Listed below are the mean nearest-neighbour distances of 11 crystals that contain oxygen. The numbers come from calculations with rev-vdW-DF2+U as the method and VASP as the code. No calculation enters the mean atomic mass, which follows from the composition given by each formula.

```
crystal                    mean atomic mass (u)  mean nearest-neighbour distance (Å)
GeSnO3 (cubic perovskite)                 47.87                               2.1852
ZrGeO3 (cubic perovskite)                 42.37                               2.2281
GaInCu2O4 (P-3m1)                         46.95                               1.9100
ScInCu2O4 (P-3m1)                         43.86                               1.9121
GeSiO3 (cubic perovskite)                 29.74                               1.9473
HfGeO3 (cubic perovskite)                 59.82                               2.2079
AlInCu2O4 (P-3m1)                         41.61                               1.9031
ZnCdO2 (P4/mmm)                           52.45                               2.2544
TiGeO3 (cubic perovskite)                 33.70                               2.1120
CoPtO2 (R-3m)                             71.50                               1.9271
V2CoO4 (spinel)                           32.12                               1.9935
```

No crystal here exceeds ZnCdO2 in mean nearest-neighbour distance, which reaches 2.2544 Å, and none falls below AlInCu2O4, which comes to 1.9031 Å. The mean nearest-neighbour distance and the mean atomic mass show no clear relation in this table.